Below are minimum direct gaps of 11 crystals that contain gallium. None of the values is measured. They were computed in GPAW with PBEsol. Before these calculations, each structure was relaxed with PBE. The mean atomic mass is not a calculated result. It follows from the formula.

<table>
<tr><th>crystal</th><th>minimum direct gap (eV)</th><th>mean atomic mass (u)</th></tr>
<tr><td>GaAlAs2 (P-4m2)</td><td>0.82</td><td>62</td></tr>
<tr><td>GaInP2 (R3m)</td><td>0.50</td><td>62</td></tr>
<tr><td>AlGa2SbP2 (I-4m2)</td><td>0.42</td><td>58</td></tr>
<tr><td>Ga2InP3 (R3)</td><td>0.77</td><td>58</td></tr>
<tr><td>GaIn2N3 (Cmc2_1)</td><td>0.19</td><td>57</td></tr>
<tr><td>YGaIn2O6 (R3)</td><td>2.14</td><td>48</td></tr>
<tr><td>YGaN2 (P3m1)</td><td>1.01</td><td>47</td></tr>
<tr><td>ScGaO3 (P6_3/mmc)</td><td>2.70</td><td>33</td></tr>
<tr><td>ScAlGaN3 (Imm2)</td><td>1.99</td><td>31</td></tr>
<tr><td>AlGaO3 (R32)</td><td>3.81</td><td>29</td></tr>
<tr><td>Al7GaN8 (P3m1)</td><td>3.39</td><td>23</td></tr>
</table>

The trend is negative. A higher mean atomic mass usually comes with a smaller minimum direct gap. GaAlAs2 goes against this trend. Its mean atomic mass is higher than that of GaIn2N3, 62 u against 57 u. Yet its minimum direct gap is larger, 0.82 eV against 0.19 eV. For minimum direct gap, AlGaO3 leads with 3.81 eV. GaIn2N3 comes last with 0.19 eV. A mean minimum direct gap of 2.88 eV holds for the 3 crystals that contain oxygen. The remaining ones average 1.14 eV.